## Sheets that contain selenium: density of states near the Fermi level, layer spacing and mean nearest-neighbour distance

We calculated the density of states near the Fermi level, layer spacing and mean nearest-neighbour distance of 7 sheets that contain selenium. The method was rev-vdW-DF2, and the program was VASP.

```
crystal                                 form  DOS within 0.2 eV of the Fermi level (states/eV per atom)  layer spacing (Å)  mean nearest-neighbour distance (Å)
AlAgSb2Se5                          2 layers                                                       0.22             15.840                                 2.73
GeBiSbSe4   turned 180°, Se over a deeper Se                                                       0.12             13.340                                 2.81
GeSb2Se4       parallel, Se over a deeper Se                                                       0.12             13.110                                 2.79
Zn3SiSe                             3 layers                                                       0.21              6.943                                 2.47
HfTeSe                  parallel, Se over Hf                                                       0.23              6.654                                 2.74
HfSnSe4                             2 layers                                                       0.26              6.198                                 2.69
Fe2TeSe                             4 layers                                                       0.74              6.127                                 2.43
```

Layer spacing and density of states near the Fermi level tend to move in opposite directions. Where the layer spacing is larger, the density of states near the Fermi level is usually lower. AlAgSb2Se5 and GeSb2Se4 run against this trend. AlAgSb2Se5 has the larger layer spacing (15.840 Å against 13.110 Å). Yet its density of states near the Fermi level is higher, at 0.22 states/eV per atom against 0.12 states/eV per atom. Splitting the table helps here. The 3 crystals that contain antimony average 14.097 Å in layer spacing, and the rest average 6.481 Å.